## Crystals that contain silver and their minimum optical phonon frequency, density, formation energy and bulk modulus

This table covers 11 crystals that contain silver. It gives their minimum optical phonon frequency, density, formation energy and bulk modulus, calculated with PET-OMat-S+D3(BJ). The program was UPET.

| crystal | structure | min. optical phonon at Γ (cm⁻¹) | density (g/cm³) | formation energy (eV/atom) | bulk modulus (GPa) |
|---|---|---|---|---|---|
| AgSi2P3 | Imm2 | 60.4 | 3.74 | -0.11 | 91.49 |
| AlAgHg2Te4 | I-42m | 20.7 | 6.69 | -0.18 | 43.20 |
| Ag2BiAsS4 | C2/m | -146.9 | 6.55 | -0.23 | 73.43 |
| Ag2BiSbS4 | C2/m | -69.0 | 6.67 | -0.31 | 72.17 |
| ZnAgPS4 | I-4 | 53.5 | 3.68 | -0.44 | 39.35 |
| LuAgTeSe | R3m | 54.4 | 8.20 | -0.97 | 59.33 |
| YAgTeSe | R3m | 56.2 | 6.56 | -1.02 | 60.45 |
| LaAgSe2 | P2_12_12_1 | 29.3 | 6.31 | -1.26 | 49.05 |
| LiAgCl2 | R3m | 29.9 | 3.41 | -1.30 | 27.73 |
| AlAgCl4 | C2/m | 45.2 | 3.41 | -1.37 | 21.04 |
| ScAgCl4 | P2/m | 36.0 | 3.31 | -1.78 | 15.23 |

- The bulk modulus ranges from 15.23 GPa for ScAgCl4 to 91.49 GPa for AgSi2P3.
- The bulk modulus and the formation energy tend to rise together. A higher bulk modulus usually comes with a higher formation energy.
- An exception: YAgTeSe has a higher bulk modulus than AlAgHg2Te4 (60.45 GPa against 43.20 GPa). Its formation energy is lower all the same (-1.02 eV/atom against -0.18 eV/atom).
- LaAgSe2 is also an exception. Its bulk modulus is higher than that of ZnAgPS4, 49.05 GPa against 39.35 GPa. Yet its formation energy is lower: -1.26 eV/atom against -0.44 eV/atom.
- For the 3 crystals that contain chlorine, the bulk modulus averages 21.33 GPa. The remaining crystals average 61.06 GPa.

Read the negative entries as imaginary frequencies. They show that the structure is not stable in this form.